### Calculated formation energy, density and volume per atom of crystals of space group Im-3m

For 7 crystals of space group Im-3m, the table gives formation energy, density and volume per atom. The values come from PBEsol calculations that I run in Quantum ESPRESSO 7.5. Unlike the other columns, the mean atomic mass follows directly from the formula.

\begin{tabular}{lrrrr}
\hline
crystal & formation energy (eV/atom) & density (g/cm³) & volume per atom (Å³) & mean atomic mass (u) \\
\hline
La3YTi4O12 & -3.259 & 6.26 & 11.8 & 44.5 \\
K4Br3Cl & -1.841 & 3.07 & 29.2 & 53.9 \\
Cs4I3Cl & -1.760 & 4.55 & 43.2 & 118.5 \\
Sc4Cu3Ag & -0.264 & 5.76 & 17.2 & 59.8 \\
MnGa4 & -0.207 & 6.62 & 16.7 & 66.8 \\
MgCd3Ag4 & -0.129 & 9.16 & 18.0 & 99.1 \\
Mn3FeRu12 & 0.092 & 11.59 & 12.8 & 89.6 \\
\hline
\end{tabular}

K4Br3Cl has the lowest density, 3.07 g/cm³, and Mn3FeRu12 the highest, 11.59 g/cm³. The density and the formation energy mostly go together. A higher density usually comes with a higher formation energy. La3YTi4O12 and Cs4I3Cl go against this: La3YTi4O12 has the higher density (6.26 g/cm³ against 4.55 g/cm³), yet its formation energy is lower, -3.259 eV/atom against -1.760 eV/atom.